Below are outward shift of the neighbours, defect formation energy and maximum shift of a host atom of 9 point defects in crystals that contain sulfur, all computed with MACE-MPA-0 in MACE 0.3.16.

| crystal | crystal structure | defect | mean outward shift of neighbours (Å) | defect formation energy (eV) | max. shift of a host atom (Å) |
|---|---|---|---|---|---|
| CsLuS2 | P6_3/mmc | Cs vacancy, cell of 31 atoms | 0.0 | 1.9 | 0.033 |
| Fe2S3 | R-3c | Fe vacancy, cell of 29 atoms | 0.0 | 1.6 | 0.132 |
| Zn4CdSeS4 | Imm2 | Zn vacancy (site 4 of 4), cell of 29 atoms | 0.0 | 3.5 | 0.140 |
| Mg4Se3S | Pm | Mg vacancy (site 4 of 4), cell of 31 atoms | -0.1 | 3.9 | 0.142 |
| Zn2CdHgS4 | P3m1 | Cd-on-Zn antisite (site 1 of 2), +2.4% biaxial strain in the (0001) plane, cell of 32 atoms | 0.1 | 0.2 | 0.175 |
| GaInCu2S4 | I-4 | In-on-Cu antisite (site 1 of 2), cell of 32 atoms | 0.2 | 1.3 | 0.205 |
| In2SeS | – | Se vacancy, sheet, cell of 35 atoms | -0.3 | 2.1 | 0.387 |
| ZnIn2S4 | – | S vacancy (next to 3 Zn), sheet, cell of 27 atoms | 0.6 | 0.9 | 0.654 |
| Zn3SeS2 | R3m | S vacancy (site 1 of 2), cell of 23 atoms | -0.2 | 3.7 | 0.761 |

The outward shift of the neighbours is largest for the S vacancy in ZnIn2S4, at 0.6 Å, and smallest for the Se vacancy in In2SeS, at -0.3 Å. As outward shift of the neighbours rises, defect formation energy mostly falls.

The Mg vacancy in Mg4Se3S and the Se vacancy in In2SeS break the pattern. The outward shift of the neighbours of the Mg vacancy in Mg4Se3S is larger (-0.1 Å against -0.3 Å), but its defect formation energy is higher (3.9 eV against 2.1 eV). Averaged over the 4 crystals that contain selenium, the outward shift of the neighbours is -0.1 Å. Over the remaining crystals it is 0.2 Å. Each defect is neutral, and its energy refers to exchange of atoms with the pure elements.